Using SevenNet at the SevenNet-l3i5 level, we obtain the shear modulus, elastic constant C12, transverse speed of sound and mean nearest-neighbour distance of 11 crystals of three elements, listed in the table.

```
crystal          structure  shear modulus (GPa)  C12 (GPa)  transverse speed of sound (km/s)  mean nearest-neighbour distance (Å)
NbSiC2                 R3m                 66.9      127.3                             3.713                                 1.97
ScAl5N6                 R3                 93.0      142.2                             5.340                                 1.91
ZnCd2S3              I-4m2                 18.0       34.8                             2.011                                 2.47
YAlO3     cubic perovskite                122.9      130.9                             4.819                                 2.01
Co3Ni2Ru             P-3m1                 77.5      186.5                             2.849                                 2.48
Zn2CuO3             I4/mmm                 50.0      115.6                             2.717                                 2.14
LiPtSi        half-Heusler                 11.6      103.3                             1.194                                 2.48
YPtSb         half-Heusler                 37.5       76.0                             2.012                                 2.87
In2CO                 R-3m                 34.2       87.7                             2.115                                 2.38
Zr4TaC5             I4/mmm                155.0      173.0                             4.435                                 2.30
HfTaC2               P-3m1                142.1      137.2                             3.345                                 2.31
```

- ScAl5N6 gives the highest transverse speed of sound, 5.340 km/s. At the other end, LiPtSi gives 1.194 km/s.
- Sorting by transverse speed of sound, we find that the shear modulus mostly rises along with it.
- A comparison of ScAl5N6 and Zr4TaC5 runs against this tendency. ScAl5N6 has the higher transverse speed of sound of the two (5.340 km/s against 4.435 km/s), while its shear modulus (93.0 GPa) is lower than that of Zr4TaC5 (155.0 GPa).